Below are calculated distance to the site's neighbours and substitution energy for 8 manganese-doped crystals. Method: HSE06, program: unnamed code.

| crystal | crystal structure | defect | mean distance to neighbours (Å) | substitution energy (eV) |
|---|---|---|---|---|
| TaCr2 | cubic Laves | Mn-doped, cell of 24 atoms | 2.4163 | 0.89 |
| Cr23C6 | Fm-3m | Mn-doped, cell of 29 atoms | 2.0303 | 0.93 |
| Ti | P6/mmm | Mn-doped, cell of 36 atoms | 2.7845 | 1.67 |
| RuSi | CsCl type | Mn-doped, cell of 32 atoms | 2.4370 | 2.25 |
| Ru | hcp | Mn-doped, cell of 36 atoms | 2.6241 | 2.26 |
| HfNi2Si2 | I4/mmm | Mn-doped, cell of 25 atoms | 2.2431 | 2.30 |
| WB2 | P6_3/mmc | Mn-doped, cell of 48 atoms | 2.2927 | 2.37 |
| Al5Mo | P6_322 | Mn-doped, cell of 36 atoms | 2.7363 | 3.02 |

There is no clear trend linking distance to the site's neighbours to substitution energy among these crystals. Note on the defects: they are neutral, and atoms are exchanged with the pure elements in the energies.